# Crystals of three elements compared by Debye temperature, Young's modulus, elastic constant C44 and elastic constant C12

The table below lists the Debye temperature, Young's modulus, elastic constant C44 and elastic constant C12 of 9 crystals of three elements, all calculated with rSCAN in GPAW 26.7.0.

| crystal | elastic Debye temperature (K) | Young's modulus (GPa) | C44 (GPa) | C12 (GPa) |
|---|---|---|---|---|
| TiNiSn (half-Heusler) | 418 | 194.7 | 73 | 83 |
| TiPdGe (half-Heusler) | 357 | 148.5 | 80 | 127 |
| Al4AsP3 (I-42m) | 515 | 126.5 | 65 | 64 |
| NaLiS (half-Heusler) | 362 | 39.5 | 11 | 18 |
| CsLiSe (P4/nmm) | 186 | 31.0 | 10 | 11 |
| Sr3PbO (Pm-3m) | 270 | 85.6 | 41 | 26 |
| LiZnP (half-Heusler) | 519 | 135.8 | 62 | 36 |
| TiNiGe (half-Heusler) | 506 | 237.5 | 104 | 107 |
| LiZnAs (half-Heusler) | 400 | 111.7 | 51 | 34 |

For the Young's modulus, the extremes are TiNiGe (237.5 GPa) and CsLiSe (31.0 GPa), the former being the highest and the latter the lowest. The elastic constant C44 and the Young's modulus tend to rise together: a higher elastic constant C44 mostly goes with a higher Young's modulus. Compare TiPdGe with TiNiSn. The elastic constant C44 is 80 GPa for TiPdGe and 73 GPa for TiNiSn, so TiPdGe has the higher elastic constant C44, but its Young's modulus is lower: 148.5 GPa against 194.7 GPa. If we separate out the 3 crystals that contain titanium, their mean Young's modulus comes to 193.6 GPa, compared with 88.3 GPa for the rest.